Crystals that contain lanthanum: calculated volume per atom and formation energy

I ran WC calculations in SIESTA 5.4.2 for 6 crystals that contain lanthanum, and the table gives the volume per atom and formation energy that came out of them. The mean atomic mass is given by the formula and does not depend on the calculations.

```
crystal    structure  volume per atom (Å³)  formation energy (eV/atom)  mean atomic mass (u)
La2ScAlO6       C2/m                  12.0                     −3.6054                 44.58
La4Y2O9         C2/m                  15.2                     −3.6141                 58.50
LaZn2GaAs     P4/nmm                  19.6                     −0.5130                 82.86
LaZn2AlAs     P4/nmm                  19.9                     −0.4530                 74.31
LaZn2InAs     P4/nmm                  21.5                     −0.4312                 91.88
LaZn       CsCl type                  25.0                     −0.2053                102.14
```

A higher formation energy usually goes with a larger volume per atom here. The tendency does not hold for La2ScAlO6 and La4Y2O9. The formation energy of La2ScAlO6 is −3.6054 eV/atom and that of La4Y2O9 is −3.6141 eV/atom, but the volume per atom of La2ScAlO6, 12.0 Å³, is smaller than the 15.2 Å³ of La4Y2O9. The mean formation energy is −0.4657 eV/atom for the 3 crystals that contain arsenic and −2.4749 eV/atom for all other crystals here.